This table holds formation energy, mean nearest-neighbour distance and band gap for 16 crystals that contain zinc. The values come from LDA calculations in VASP 6.6.1.

```
crystal,formation energy (eV/atom),mean nearest-neighbour distance (Å),band gap (eV)
ZnAl2 (CdI2 type),0.0121,2.7614,0.0
Mg2ZnAs2P4 (P-42m),-0.0295,2.4561,0.0
Zn4Si3GeAs8 (P-4),-0.1617,2.3769,0.7
ZnNi (R-3m),-0.1702,2.4657,0.0
ZnHgPt2Si4 (P-3m1),-0.1912,2.4903,0.0
ZnHg3Te2Se2 (Cm),-0.2289,2.5882,0.0
Zn4Si3GeP8 (P-4),-0.2971,2.2710,1.1
ScZnAu6 (P4/mmm),-0.3331,2.8490,0.0
ZnHg2SeS2 (Cm),-0.4095,2.3963,0.0
ZnCdHgSe3 (Imm2),-0.4464,2.5237,0.0
Zn3CdSe3S (R3m),-0.6643,2.3831,1.1
ZrZnCu2S4 (I-42m),-0.8801,2.2828,1.1
Mg3Zn5S8 (Pm),-1.1108,2.3183,2.3
MgZn5O6 (P3m1),-1.9353,1.9501,1.0
MgZnO2 (I-42d),-2.3305,1.9228,2.1
Sr2ZnWO6 (P2_1/c),-2.8548,2.0431,2.9
```

Formation energy and band gap mostly move in opposite directions here. Compare Zn4Si3GeAs8 and ScZnAu6: the formation energy is -0.1617 eV/atom against -0.3331 eV/atom, the band gap 0.7 eV against 0.0 eV, so Zn4Si3GeAs8 combines a higher formation energy with a band gap that is larger.